Calculations with PET-OMAD-S+D3(BJ) in UPET gave lattice parameter c and bulk modulus for 9 crystals of space group P31m, as tabulated below.

```
crystal	c (Å)	bulk modulus (GPa)
In6SbAs2P3	6.96	61
ZrSi5C6	5.04	205
In6Sb2As3P	7.11	55
Ge5SnC6	5.35	175
Si5PbC6	5.18	202
In6SbAs3P2	6.99	59
In6Sb2AsP3	7.06	58
GeSn5C6	5.69	139
Zn3Cd2HgTe3Se3	7.08	52
```

Crystals with a higher bulk modulus mostly have a smaller lattice parameter c. In6Sb2As3P and Zn3Cd2HgTe3Se3 run against this tendency. In6Sb2As3P has the higher bulk modulus, 55 GPa against 52 GPa, yet its lattice parameter c is larger: 7.11 Å against 7.08 Å. Mean bulk modulus is 180 GPa for the 4 crystals that contain carbon and 57 GPa for the rest. The highest bulk modulus in the table belongs to ZrSi5C6 at 205 GPa, the lowest to Zn3Cd2HgTe3Se3 at 52 GPa.

The calculations do not establish that all listed crystals can be made. Some exist only on paper.